Collected here are the transverse speed of sound, bulk modulus, Young's modulus and formation energy of 16 crystals of space group Cm. None of the values is taken from experiment, since each was obtained in a MACE-MPA-0+D3(BJ) calculation with MACE 0.3.16.

| crystal | transverse speed of sound (km/s) | bulk modulus (GPa) | Young's modulus (GPa) | formation energy (eV/atom) |
|---|---|---|---|---|
| TaNb2P3 | 3.93 | 263.23 | 336.0 | −1.042 |
| MgZn2Be2O5 | 3.79 | 144.17 | 163.4 | −2.268 |
| Ba2SrTi3O9 | 3.47 | 126.86 | 173.3 | −3.339 |
| Zr5HfN6O3 | 3.27 | 203.98 | 199.8 | −2.205 |
| Al5GaAs4P2 | 3.26 | 91.14 | 100.6 | −0.455 |
| Ba2Zr3HfSn2O12 | 3.24 | 143.09 | 175.0 | −3.075 |
| Sc2GaInO6 | 3.05 | 121.53 | 119.4 | −2.783 |
| Mg4ZnCdO6 | 3.04 | 120.59 | 102.3 | −2.336 |
| Zr3HfO8 | 2.93 | 156.87 | 125.2 | −3.543 |
| Mg2Zn3CdO6 | 2.63 | 121.84 | 93.8 | −1.913 |
| Li3TaNb2O9 | 2.40 | 140.65 | 75.4 | −2.640 |
| BeSnS2 | 2.25 | 39.44 | 52.1 | −0.607 |
| Al3In3Sb4As2 | 2.07 | 53.74 | 56.6 | −0.110 |
| Ga2InSb2As | 2.01 | 50.58 | 58.6 | −0.114 |
| ZnCdHgTe3 | 1.49 | 44.17 | 38.5 | −0.273 |
| Hg7Te5S2 | 1.23 | 38.92 | 31.8 | −0.111 |

The formation energy and the Young's modulus broadly move in opposite directions, so that crystals whose formation energy is higher usually have a lower Young's modulus. An exception to the trend appears when TaNb2P3 is compared with Sc2GaInO6. The formation energy of TaNb2P3, −1.042 eV/atom, is higher than that of Sc2GaInO6, −2.783 eV/atom, and still its Young's modulus is higher, 336.0 GPa against 119.4 GPa. A second departure from this tendency appears for Zr5HfN6O3 and Zr3HfO8: although Zr5HfN6O3 has the higher formation energy (−2.205 eV/atom against −3.543 eV/atom), its Young's modulus of 199.8 GPa is higher than the 125.2 GPa found for Zr3HfO8. Within the table, Al3In3Sb4As2 has the highest formation energy, at −0.110 eV/atom, while Zr3HfO8 has the lowest, at −3.543 eV/atom.